I calculated the density of states near the Fermi level and surface energy of 15 films that contain silicon with PBEsol in the unnamed plane-wave code. The results are in the table.

| crystal | crystal structure | film | DOS within 0.2 eV of the Fermi level (states/eV per atom) | surface energy (J/m²) |
|---|---|---|---|---|
| LaAlSi2(11-20) | P-3m1 | 8.3 Å | 0.41 | 1.1 |
| Si7Pb(11-20) | R3m | 9.9 Å | 0.27 | 1.2 |
| AgIrSi2(100) | Pmn2_1 | 3.6 Å | 0.35 | 1.3 |
| NiPtSi(100) | I-4m2 | 3.9 Å | 0.52 | 1.8 |
| Co2NiSi6(100) | I4/mmm | 7.5 Å | 0.53 | 1.9 |
| Co4SiGe3(010) | Cm | 5.5 Å | 0.96 | 2.0 |
| Ni2Pd3PtSi3(010) | Amm2 | 15.8 Å | 0.29 | 2.1 |
| MoSiC2(11-20) | P3m1 | 4.6 Å | 0.49 | 2.1 |
| NiPtSi2(010) | Pmc2_1 | 17.4 Å | 0.42 | 2.3 |
| Ni3Si(311) | Cu3Au type | 4.2 Å | 1.02 | 2.5 |
| ZrTiSi2(010) | Pmc2_1 | 10.3 Å | 0.72 | 2.5 |
| VReSi4(100) | C2/m | 7.7 Å | 0.68 | 2.6 |
| Ti2NiPtSi2(100) | Pmn2_1 | 5.6 Å | 1.00 | 2.7 |
| Hf2Si(100) | I4/mcm | 9.8 Å | 0.70 | 2.8 |
| TiTa2Si2(100) | P4/mbm | 6.6 Å | 1.09 | 3.1 |

Crystals with a higher density of states near the Fermi level mostly have a higher surface energy as well, though not without exceptions. NiPtSi(100) and Ni2Pd3PtSi3(010) go against this. The density of states near the Fermi level of NiPtSi(100) is higher (0.52 states/eV per atom against 0.29 states/eV per atom), but its surface energy is lower (1.8 J/m² against 2.1 J/m²). Ni3Si(311) is another exception. Its density of states near the Fermi level is higher than that of Hf2Si(100) (1.02 states/eV per atom against 0.70 states/eV per atom), yet its surface energy is lower (2.5 J/m² against 2.8 J/m²). For the 3 crystals that contain titanium, the surface energy averages 2.8 J/m². The remaining crystals average 2.0 J/m².